Crystals of space group R3c: computed lattice parameter a and band gap

PBEsol calculations with the unnamed code were performed for 6 crystals of space group R3c, and the resulting lattice parameter a and band gap are given in the table. Band gaps obtained with PBEsol are usually smaller than measured ones.

```
crystal,a (Å),band gap (eV)
SnTeO3,6.35,2.18
PbZrO3,5.84,2.95
ZnSnO3,5.28,1.25
LiTaO3,5.14,3.80
LiNbO3,5.13,3.51
LiOsO3,5.03,0.00
```

Among the crystals listed, SnTeO3 exhibits the largest lattice parameter a, at 6.35 Å, while LiOsO3 exhibits the smallest, at 5.03 Å. For the crystals considered here, lattice parameter a and band gap vary largely independently of each other.